**Crystals of space group R-3 that contain oxygen: lattice parameter c, band gap and density**

Using ABINIT and PBE, we calculated the lattice parameter c, band gap and density of 8 crystals of space group R-3 that contain oxygen, and the table that follows lists them for each crystal.

```
crystal	c (Å)	band gap (eV)	density (g/cm³)
KBiO3	18.56	1.2	5.5
La2WO6	15.61	3.0	5.0
LiSbO3	14.81	2.9	4.9
CaMgGe2O6	16.96	3.9	4.0
MgCdC2O6	15.86	3.6	4.0
CaCdC2O6	16.89	3.4	3.7
CaMgSi2O6	16.91	5.2	3.1
CaMgC2O6	16.20	5.1	2.8
```

The band gap and the lattice parameter c do not appear to be related in any clear way for these crystals.